**Calculated Drude plasma energy, basal-plane product of resistivity and mean free path and lattice parameter c in crystals of the CdI2 type that contain silicon**

Here 6 crystals of the CdI2 type that contain silicon are listed with Drude plasma energy, basal-plane product of resistivity and mean free path and lattice parameter c. These values were calculated in the unnamed plane-wave code with PBEsol.

```
crystal,Drude plasma energy (eV),basal-plane product of resistivity and mean free path (×10⁻¹⁶ Ω m²),c (Å)
CaSi2,3.4,26.11,4.833
SrSi2,3.5,25.66,5.024
BaSi2,4.1,18.76,5.200
Ta2Si,4.6,13.20,5.492
Nb2Si,5.5,10.14,5.351
CdSi2,6.7,13.73,4.849
```

At 5.492 Å, Ta2Si has the largest lattice parameter c in the table. At the other end stands CaSi2, with 4.833 Å. A larger basal-plane product of resistivity and mean free path mostly goes with a smaller lattice parameter c. This is a tendency, not a strict rule. The tendency fails for SrSi2 and CdSi2. The basal-plane product of resistivity and mean free path is 25.66 ×10⁻¹⁶ Ω m² for SrSi2 and 13.73 ×10⁻¹⁶ Ω m² for CdSi2. The lattice parameter c is 5.024 Å for SrSi2 and 4.849 Å for CdSi2, so that of SrSi2 is larger.